**The maximum zone-centre phonon frequency without LO shift and volume per atom of crystals that contain germanium**

The table below lists the maximum zone-centre phonon frequency without LO shift and volume per atom of 8 crystals that contain germanium, all calculated with PET-MAD-S 1.6 in UPET.

| crystal | structure | max. phonon at Γ, no LO shift (cm⁻¹) | volume per atom (Å³) |
|---|---|---|---|
| Hf2GeSnC2 | Imm2 | 667 | 19.109 |
| SiGe2Sn3 | Cm | 359 | 28.283 |
| Si4GeC | Imm2 | 615 | 16.684 |
| GeO2 | P4_2/mnm | 841 | 9.315 |
| BaMoGeO6 | P312 | 768 | 14.481 |
| Si2Ge7Sn | R3m | 453 | 23.490 |
| Si14GeC | P-42m | 617 | 18.768 |
| GeSn4Te5 | R-3m | 143 | 31.327 |

The volume per atom generally moves against the maximum zone-centre phonon frequency without LO shift. Crystals with a higher maximum zone-centre phonon frequency without LO shift mostly show a smaller volume per atom, even if not all of them do. Compare Hf2GeSnC2 with Si4GeC. Hf2GeSnC2 has a higher maximum zone-centre phonon frequency without LO shift, 667 cm⁻¹ against 615 cm⁻¹, and still its volume per atom, at 19.109 Å³, is larger than that of Si4GeC, at 16.684 Å³.